This screening covers 7 crystals of space group P4/nbm. For each crystal, the mean nearest-neighbour distance, band gap and density were computed at the PBEsol level using Quantum ESPRESSO 7.5.

```
crystal  mean nearest-neighbour distance (Å)  band gap (eV)  density (g/cm³)
ZrTiO4                                  1.91           3.00              5.4
ZrHfS4                                  2.50           0.73              5.5
ZrHfO4                                  2.07           3.84              8.5
LaIn6                                   2.92           0.00              7.5
Ga4Pb                                   2.79           0.00              7.6
ZrHfSe4                                 2.64           0.28              7.0
MnNiBr4                                 2.45           0.00              5.2
```

The series ZrHfO4 3.84 eV, ZrHfS4 0.73 eV, ZrHfSe4 0.28 eV differs only in one element, taken from successive rows of one group. Each step down the group lowers the band gap. Band gap and mean nearest-neighbour distance tend to move in opposite directions. Where the band gap is larger, the mean nearest-neighbour distance is usually smaller. The trend does not hold for ZrHfSe4 and MnNiBr4. ZrHfSe4 has a larger band gap than MnNiBr4 (0.28 eV and 0.00 eV). Its mean nearest-neighbour distance of 2.64 Å is still larger than the 2.45 Å of MnNiBr4. Averaged over the 4 crystals that contain zirconium, the band gap is 1.96 eV. Averaged over the rest, it is 0.00 eV.